The table below lists the distance to the site's neighbours and maximum gap near the Fermi level of 12 point defects in crystals that contain carbon, calculated with r2SCAN in VASP.

```
crystal    crystal structure                      defect  mean distance to neighbours (Å)  max. gap near the Fermi level (eV)
Si7SnC8                   Pm                     6.25% N                           1.9205                               1.817
Si6Ge5C                   Cm                       20% P                           2.2963                               0.470
Si5Ge2C                  I-4  As-doped, cell of 32 atoms                           2.3913                               0.462
Ag2CO3                P2_1/m  Si-doped, cell of 36 atoms                           1.6084                               0.635
Na2PdC2                P-3m1  As-doped, cell of 30 atoms                           1.6994                               0.738
Si2GeC                 I-42d   P-doped, cell of 32 atoms                           2.3245                               0.548
Al4C3                   R-3m  Hg-doped, cell of 28 atoms                           2.2556                               0.817
SiGe5C6                 P31m                      20% Al                           2.0082                               0.285
Si4GeSnC4                I-4  Bi-doped, cell of 40 atoms                           2.4852                               0.973
ZrC                   P6_3mc  Sn-doped, cell of 36 atoms                           2.2193                               0.954
HfSiC2                  P3m1   P-doped, cell of 32 atoms                           2.1563                               0.503
Na2MgC2O6                R-3  Li-doped, cell of 44 atoms                           2.3811                               5.218
```

In this table there is no clear relation between the distance to the site's neighbours and the maximum gap near the Fermi level. The largest maximum gap near the Fermi level here is that of Li-doped Na2MgC2O6, 5.218 eV, and the smallest is found for SiGe5C6 with 20% Al, 0.285 eV.